For each of 6 point defects in crystals that contain tellurium, the defect formation energy and maximum shift of a host atom were calculated with PBE+D3(BJ), using VASP, and are entered in the table.

```
crystal      crystal structure                                               defect  defect formation energy (eV)  max. shift of a host atom (Å)
Mo4Te2Se3S3                 Pm           Mo vacancy (site 1 of 4), cell of 23 atoms                          5.46                            0.5
W2TeSe3                   P3m1           W vacancy (next to 6 Se), cell of 23 atoms                          4.76                            0.0
WMoTe2S2                Pmn2_1            S vacancy (site 2 of 2), cell of 23 atoms                          3.19                            0.1
In4TeSe2S                 P3m1           In vacancy (site 3 of 4), cell of 31 atoms                          2.63                            1.2
Bi5SbTe9                    Cm           Te vacancy (site 2 of 6), cell of 29 atoms                          1.96                            0.4
PdPtTe2S2                   Pm  S vacancy (next to 2 Pd and 1 Pt), cell of 23 atoms                          1.58                            0.2
```

The highest defect formation energy in the table is that of the Mo vacancy in Mo4Te2Se3S3 (5.46 eV), the lowest that of the S vacancy in PdPtTe2S2 (1.58 eV). Between the maximum shift of a host atom and the defect formation energy there is no clear connection in this set. For the 3 entries that contain selenium, the mean defect formation energy comes to 4.28 eV, against 2.24 eV for the others.

Neutral defects only, with energies taken relative to the pure elements as the source and sink of atoms.